Set: 12 crystals of space group Pnma. Quantities: mean nearest-neighbour distance and density. Source: SevenNet-l3i5 calculations in SevenNet 0.13.0. The mean atomic mass was not computed in these runs. It is set by the composition.

```
crystal  mean nearest-neighbour distance (Å)  density (g/cm³)  mean atomic mass (u)
SnSeO5                                  1.74              3.9                 39.67
DyCoSi                                  2.52              8.3                 83.17
CuAsS                                   2.29              4.8                 56.84
Ni2Si                                   2.32              7.3                 48.49
ZrPtSi                                  2.59             10.5                104.80
Co2Si                                   2.31              7.6                 48.65
Mg2SiO4                                 1.77              3.1                 20.10
TiNiGe                                  2.45              7.1                 59.73
SrZrO3                                  2.21              5.3                 45.37
CuAsO                                   1.90              5.8                 51.49
CaF2                                    2.33              3.3                 26.02
HfTeO5                                  1.86              4.8                 55.16
```

In most cases, where the density is higher, the mean nearest-neighbour distance is larger. Not all pairs follow the trend. CuAsO has a higher density than CaF2 (5.8 g/cm³ vs. 3.3 g/cm³). Its mean nearest-neighbour distance is smaller, though: 1.90 Å vs. 2.33 Å. Top of the range in mean nearest-neighbour distance: ZrPtSi, 2.59 Å. Bottom: SnSeO5, 1.74 Å.